### Worked example: Poisson's ratio and density of crystals of space group P4/mmm

Here we look at 16 crystals of space group P4/mmm. Their Poisson's ratio and density were calculated with PBEsol, using VASP, and are collected in the table.

```
crystal  Poisson's ratio  density (g/cm³)
Ti2BeRu            0.290            6.341
SrCaS2             0.230            3.227
SrZnO2             0.267            5.588
NbVC2              0.221            6.963
SrMgO2             0.230            4.309
Ga2CoRu            0.300            9.980
AlNi2Cu            0.292            7.734
NbCu2Ir            0.390           12.464
Ta3Mo              0.377           15.609
TaNbRu2            0.346           12.691
HgCdSe2            0.334            8.628
Li2HCl             0.189            1.568
CaPbBi2            0.392            9.363
Al2NiRu            0.262            7.079
InNiAu2            0.397           14.645
Nb5WMo4            0.336           10.495
```

Crystals with a higher density mostly have a higher Poisson's ratio as well. Check TaNbRu2 and CaPbBi2 for yourself. TaNbRu2 has the higher density (12.691 g/cm³, against 9.363 g/cm³ for CaPbBi2), yet its Poisson's ratio (0.346) is lower than that of CaPbBi2 (0.392).

Of the crystals in the table, 3 contain strontium. Their mean Poisson's ratio is 0.242, compared with 0.317 for all the others. Of the crystals in the table, InNiAu2 has the highest Poisson's ratio, 0.397, and Li2HCl the lowest, 0.189.